Comparison of point defects in crystals that contain silicon by maximum atomic spin moment, change in volume per atom and distance to the site's neighbours

All values below come from PBE calculations in VASP 6.6.1 and give the maximum atomic spin moment, change in volume per atom and distance to the site's neighbours of 8 point defects in crystals that contain silicon.

| crystal | crystal structure | defect | max. spin moment of an atom (μB) | change in volume (%) | mean distance to neighbours (Å) |
|---|---|---|---|---|---|
| HfSi2SnO8 | I-4m2 | 25% In | 0.092 | 7.6 | 2.015 |
| BaSi6N8 | Imm2 | 6.25% C | 0.279 | 1.2 | 1.822 |
| K2CdSiSe4 | I-4 | Bi-doped, cell of 32 atoms | 0.331 | 2.2 | 2.938 |
| SiO2 | C2 | 12.5% Ga | 0.215 | 2.3 | 1.844 |
| Si2GeN4 | Cc | 6.25% C | 0.353 | 1.1 | 1.859 |
| SiS2 | I-42d | 25% As | 0.358 | 2.3 | 2.385 |
| NiSi | Pnma | 25% Fe | 0.577 | -1.1 | 2.490 |
| ScNi2Si2 | I4/mmm | 25% Co | 0.534 | -0.6 | 2.260 |

Of all entries, HfSi2SnO8 with 25% In shows the smallest maximum atomic spin moment, 0.092 μB, and NiSi with 25% Fe the largest maximum atomic spin moment, 0.577 μB. As a rule, where the change in volume per atom is larger, the maximum atomic spin moment is smaller. Exceptions exist, among them SiS2 with 25% As and BaSi6N8 with 6.25% C. The change in volume per atom of SiS2 with 25% As is larger (2.3 % versus 1.2 %), while its maximum atomic spin moment is larger (0.358 μB versus 0.279 μB).